Table 1 gives calculated values of change in volume per atom, distance to the site's neighbours and maximum gap near the Fermi level for 8 point defects in crystals that contain germanium. The calculations used PBE and were run in CP2K 2026.2.

```
crystal      crystal structure                                             defect  change in volume (%)  mean distance to neighbours (Å)  max. gap near the Fermi level (eV)
TiSi2GeN4O2                 P1                                             25% Cl                   7.4                             2.32                               2.943
Si3Ge3N8                    Pm                                            6.25% O                   1.5                             1.89                               1.878
Ge3N4                   P6_3/m                         Sb-doped, cell of 28 atoms                   3.4                             2.09                               1.117
GeO2                  P4_2/mnm   6.25% F, −1.6% biaxial strain in the (001) plane                   2.8                             2.08                               0.636
Si2Ge                       Cm                          B-doped, cell of 24 atoms                  -3.7                             2.13                               0.498
Si3Ge                     Cmcm                                            4.17% P                  -0.5                             2.40                               0.453
HfGeSn2O8                 Imm2                                           16.7% Bi                   2.1                             2.23                               0.306
GeSn3Te4                    Cm  25% As, +1.2% biaxial strain in the (10-10) plane                  -3.8                             3.14                               0.223
```

Of the crystals listed, TiSi2GeN4O2 with 25% Cl has the largest change in volume per atom, at 7.4 %. The smallest change in volume per atom belongs to GeSn3Te4 with 25% As, at -3.8 %. In most cases, a larger change in volume per atom goes with a larger maximum gap near the Fermi level. A counterexample is found in GeO2 with 6.25% F and Si3Ge3N8 with 6.25% O. With 2.8 % against 1.5 %, GeO2 with 6.25% F has the larger change in volume per atom. With 0.636 eV against 1.878 eV, its maximum gap near the Fermi level is still smaller than that of Si3Ge3N8 with 6.25% O. The 3 crystals that contain oxygen have a mean change in volume per atom of 4.1 %. The remaining crystals average -0.6 %.